Ionisation energy and electron affinity for a set of films that contain gallium

For 7 films that contain gallium, we collect here the ionisation energy and electron affinity as obtained from PBE+D3 calculations carried out in CP2K 2026.2. All calculations start from crystal structures that were first relaxed with PBE.

| crystal | crystal structure | film | ionisation energy (eV) | electron affinity (eV) |
|---|---|---|---|---|
| Cs2GaAgF6(110) | Fm-3m | 6.4 Å | 6.4 | 3.6 |
| GaInAsP(010) | Cm | 8.2 Å | 5.3 | 3.9 |
| LiGaAsI(11-20) | R3m | 10.4 Å | 5.0 | 4.0 |
| GaInAs2(11-20) | R3m | 6.3 Å | 5.0 | 4.5 |
| GaAs(10-10) | wurtzite | 10.6 Å | 4.9 | 4.1 |
| Ga2AsP(100) | C2/m | 19.7 Å | 4.5 | 4.5 |
| GaInAsN(11-20) | R3m | 7.4 Å | 4.5 | 4.3 |

The ionisation energy and the electron affinity broadly move in opposite directions: where the ionisation energy is higher, the electron affinity is usually smaller. An example of an exception is provided by GaInAs2(11-20) and GaAs(10-10). The ionisation energy is higher for GaInAs2(11-20) (5.0 eV) than for GaAs(10-10) (4.9 eV), but the electron affinity is larger for GaInAs2(11-20), at 4.5 eV against 4.1 eV.